Calculated values of basal-plane product of resistivity and mean free path, density and mean nearest-neighbour distance for crystals that contain nickel

We calculated the basal-plane product of resistivity and mean free path, density and mean nearest-neighbour distance of 10 crystals that contain nickel with r2SCAN, running the unnamed code, and the values are set out in the table below.

```
crystal   structure  basal-plane product of resistivity and mean free path (×10⁻¹⁶ Ω m²)  density (g/cm³)  mean nearest-neighbour distance (Å)
TaNiSi4        R-3m                                                               13.037             6.61                                2.349
Al3NiCu        P3m1                                                               13.636             4.83                                2.426
AlGaNi2      P4/mmm                                                                7.132             7.52                                2.485
NiCu3        P4/mmm                                                                6.596             9.30                                2.489
Al3NiCu2      P-3m1                                                               12.002             5.93                                2.503
CoNiGe2      P4/mmm                                                               10.000             8.79                                2.523
In2Ni3Ag     P6/mmm                                                               12.086             8.52                                2.600
InNiAuSn       P3m1                                                                7.743            10.39                                2.625
BaZn2Ni         R3m                                                               11.298             6.03                                2.639
NiW          P4/mmm                                                                5.767            15.39                                2.639
```

As a tendency, the basal-plane product of resistivity and mean free path decreased across the table as the density increased. This did not hold for TaNiSi4 and Al3NiCu2. The density of TaNiSi4 was higher (6.61 g/cm³ against 5.93 g/cm³), while its basal-plane product of resistivity and mean free path was larger (13.037 ×10⁻¹⁶ Ω m² against 12.002 ×10⁻¹⁶ Ω m²). The largest basal-plane product of resistivity and mean free path in the table was that of Al3NiCu, 13.636 ×10⁻¹⁶ Ω m², and the smallest was that of NiW, 5.767 ×10⁻¹⁶ Ω m².